On the density, maximum zone-centre phonon frequency without LO shift and minimum optical phonon frequency of crystals that contain oxygen

The table below collects the density, maximum zone-centre phonon frequency without LO shift and minimum optical phonon frequency of 16 crystals that contain oxygen, all of which were calculated with PET-MAD-S 1.6 in UPET.

| crystal | structure | density (g/cm³) | max. phonon at Γ, no LO shift (cm⁻¹) | min. optical phonon at Γ (cm⁻¹) |
|---|---|---|---|---|
| Na2TaNO6 | R32 | 3.92 | 1319.5 | -197 |
| WO3 | P4/ncc | 7.07 | 1025.9 | -99 |
| W2Se3O3 | Cmm2 | 4.87 | 1001.3 | -65 |
| ReMoO6 | Cmmm | 5.37 | 922.0 | -96 |
| AlWO4 | C2/m | 7.68 | 890.5 | 163 |
| Al3GaO6 | Cm | 4.23 | 814.4 | 160 |
| TiGeO4 | Cmmm | 5.17 | 810.1 | 118 |
| Sr4AlSbO8 | C2/m | 5.45 | 797.3 | 106 |
| ZrTiO4 | P2/c | 4.37 | 795.7 | 108 |
| LaAlO3 | I4/mcm | 6.58 | 773.8 | -49 |
| Sc2O3 | Ia-3 | 3.86 | 647.5 | 161 |
| GaTlAg2O4 | P-3m1 | 8.25 | 634.5 | 21 |
| Mo2P2O | R-3m | 4.95 | 625.0 | 81 |
| LiTaO3 | cubic perovskite | 6.45 | 607.1 | -231 |
| La2O3 | P-3m1 | 6.64 | 444.3 | 92 |
| Ca3PbO | Pm-3m | 5.02 | 288.8 | 108 |

Within this set, GaTlAg2O4 has the highest density, at 8.25 g/cm³, whereas Sc2O3 has the lowest density, at 3.86 g/cm³. The density offers little guidance as to the minimum optical phonon frequency here, since the two show no clear connection across the table. A close match in density does not guarantee a similar minimum optical phonon frequency: Na2TaNO6 and Sc2O3, with 3.92 g/cm³ and 3.86 g/cm³, have a minimum optical phonon frequency of -197 cm⁻¹ and 161 cm⁻¹ respectively. Where the table of phonon frequencies contains a negative value, this stands for an imaginary frequency. A structure with such a mode is not stable in the form in which it was calculated.